# Table of elastic constant C44 and maximum zone-centre phonon frequency without LO shift for crystals that contain aluminium

Below are calculated elastic constant C44 and maximum zone-centre phonon frequency without LO shift for 16 crystals that contain aluminium. Method: PET-OMat-S, program: UPET 0.3.1.

\begin{tabular}{lrrr}
\hline
crystal & structure & C44 (GPa) & max. phonon at Γ, no LO shift (cm⁻¹) \\
\hline
Sc3Al2GaN6 & P3m1 & 63.37 & 753.89 \\
AlGa2B2P5 & R3m & 54.09 & 749.33 \\
Ta3Al2W3C4 & P-3m1 & 147.69 & 687.83 \\
Hf3Al2W3C4 & P-3m1 & 141.91 & 660.01 \\
AlFe2BiO6 & R3 & 63.05 & 630.35 \\
Al2In3P5 & I-4m2 & 48.47 & 418.45 \\
TaAl10Fe & P312 & 74.97 & 394.45 \\
TiAl10W & P312 & 92.37 & 373.44 \\
Al3Cu2Ir & P4/mmm & 93.02 & 361.47 \\
Al3Ni5Ge2 & P4/mmm & 18.32 & 355.66 \\
TiAlIr & P3m1 & 54.20 & 335.02 \\
Al2CoCu3 & R-3m & 19.40 & 324.15 \\
AlGa2Sb3 & I-4m2 & 37.73 & 320.92 \\
Al6Cu2Pt & P-3m1 & 36.78 & 283.05 \\
Mg2AlTl & F-43m & 14.53 & 201.93 \\
La6AlSb & P4/mmm & 28.44 & 165.80 \\
\hline
\end{tabular}

As a rule, though with exceptions, the maximum zone-centre phonon frequency without LO shift is higher where the elastic constant C44 is higher. Compare Al3Cu2Ir and AlGa2B2P5: Al3Cu2Ir has an elastic constant C44 of 93.02 GPa and AlGa2B2P5 one of 54.09 GPa, so Al3Cu2Ir has the higher elastic constant C44. Its maximum zone-centre phonon frequency without LO shift is lower, though: 361.47 cm⁻¹ for Al3Cu2Ir, 749.33 cm⁻¹ for AlGa2B2P5. Hf3Al2W3C4 and Sc3Al2GaN6 are another exception: Hf3Al2W3C4 has the higher elastic constant C44 (141.91 GPa against 63.37 GPa), yet its maximum zone-centre phonon frequency without LO shift is lower (660.01 cm⁻¹ against 753.89 cm⁻¹). With elastic constant C44 values of 54.09 GPa and 54.20 GPa, AlGa2B2P5 and TiAlIr are almost level. Their maximum zone-centre phonon frequency without LO shift is not, at 749.33 cm⁻¹ for AlGa2B2P5 and 335.02 cm⁻¹ for TiAlIr.